Electron affinity, ionisation energy and mean nearest-neighbour distance for a set of films that contain sulfur

Using r2SCAN+rVV10 in the unnamed plane-wave code, we obtain the electron affinity, ionisation energy and mean nearest-neighbour distance of 13 films that contain sulfur. The table below lists the results.

\begin{tabular}{lrrrrr}
\hline
crystal & crystal structure & film & electron affinity (eV) & ionisation energy (eV) & mean nearest-neighbour distance (Å) \\
\hline
KCSN(010) & Pbcm & 9.9 Å & 1.53 & 6.206 & 1.6997 \\
PbS(001) & rock salt & 9.0 Å & 3.36 & 4.587 & 2.8700 \\
Pb3SeS2(010) & Immm & 9.0 Å & 3.45 & 4.590 & 2.9061 \\
CdPbSeS(11-20) & R3m & 10.4 Å & 3.51 & 5.383 & 2.6083 \\
SnPbSeS(11-20) & R3m & 10.7 Å & 3.79 & 4.395 & 2.6674 \\
Pb7SeS6(100) & C2/m & 8.6 Å & 3.92 & 4.797 & 2.7244 \\
Cu2GeSe2S(100) & Cmc2\_1 & 17.3 Å & 4.35 & 4.932 & 2.2784 \\
GaAg2BS4(100) & I-4 & 11.0 Å & 4.46 & 5.899 & 2.1199 \\
InAgS2(010) & Pna2\_1 & 8.2 Å & 4.48 & 6.126 & 2.4426 \\
Cu2GeTeS2(100) & Imm2 & 7.8 Å & 4.67 & 5.123 & 2.2763 \\
AlCu2BS4(100) & I-4 & 10.1 Å & 4.75 & 5.793 & 2.0297 \\
CuSbS2(100) & Pnma & 9.0 Å & 4.76 & 5.139 & 2.3346 \\
PdS2(010) & Pbca & 5.6 Å & 4.97 & 5.708 & 2.1521 \\
\hline
\end{tabular}

The mean nearest-neighbour distance ranges from 1.6997 Å for KCSN(010) to 2.9061 Å for Pb3SeS2(010). Where the ionisation energy is higher, the mean nearest-neighbour distance is mostly smaller. An exception is CdPbSeS(11-20): its ionisation energy of 5.383 eV is higher than that of Cu2GeSe2S(100) (4.932 eV), while its mean nearest-neighbour distance of 2.6083 Å is larger than that of Cu2GeSe2S(100) (2.2784 Å).